## Mean nearest-neighbour distance, energy above the bulk and layer spacing of sheets that contain tin, computed values

All mean nearest-neighbour distance, energy above the bulk and layer spacing values for the 10 sheets that contain tin below were calculated in MACE at the MACE-MPA-0+D3(BJ) level.

```
crystal,form,mean nearest-neighbour distance (Å),energy above the bulk (J/m²),layer spacing (Å)
PtSnSe2S2,2 layers,2.477,0.5,5.66
TiSn2S6,2 layers,2.500,0.5,5.47
ZrSnS4,3 layers,2.568,0.4,5.72
Hf3SnSe2S6,2 layers,2.569,0.4,5.73
ZnSnSe2,2 layers,2.554,0.4,7.83
SnSe2,5 layers,2.721,0.4,6.12
GeSn3Se8,2 layers,2.660,0.4,6.01
ZnSnTe2,3 layers,2.695,0.4,8.07
SnS2,5 layers,2.576,0.4,5.72
Sn4Se5S3,2 layers,2.640,0.4,5.92
```

At one end of the range stands SnSe2, whose mean nearest-neighbour distance of 2.721 Å is the largest in the table, and at the other end PtSnSe2S2, with 2.477 Å. There is a general tendency for the mean nearest-neighbour distance to be smaller in crystals whose energy above the bulk is higher.